Table: maximum atomic spin moment and maximum gap near the Fermi level of point defects in crystals that contain oxygen

Here you find 7 point defects in crystals that contain oxygen, each with its maximum atomic spin moment and maximum gap near the Fermi level. These numbers come from r2SCAN+rVV10 calculations run in the unnamed plane-wave code. For the geometry, we used structures that had already been relaxed with HSE06.

```
crystal,crystal structure,defect,max. spin moment of an atom (μB),max. gap near the Fermi level (eV)
LiLa2FeO6,R-3,16.7% S,2.6,0.6
Nb2O5,C2/c,"Fe-doped, cell of 28 atoms",2.0,1.4
Ba2LaRuO6,R-3,"S-doped, cell of 30 atoms",1.8,0.8
BaNi2As2O8,R-3,"P-doped, cell of 52 atoms",1.7,2.7
La2MgHfO6,P2_1/c,"N-doped, cell of 40 atoms",0.7,3.1
SrAl4O7,C2/c,"Cd-doped, cell of 48 atoms",0.5,3.2
Sr2GeO4,Ama2,"La-doped, cell of 28 atoms",0.2,2.5
```

- In most cases, the crystal with the larger maximum gap near the Fermi level has the smaller maximum atomic spin moment.
- An exception: N-doped La2MgHfO6 has a maximum gap near the Fermi level of 3.1 eV and La-doped Sr2GeO4 one of 2.5 eV, so the maximum gap near the Fermi level of N-doped La2MgHfO6 is larger. Even so, the maximum atomic spin moment of N-doped La2MgHfO6 (0.7 μB) is larger than that of La-doped Sr2GeO4 (0.2 μB).
- Splitting the table helps here: the 3 crystals that contain lanthanum have an average maximum gap near the Fermi level of 1.5 eV, the other crystals one of 2.5 eV.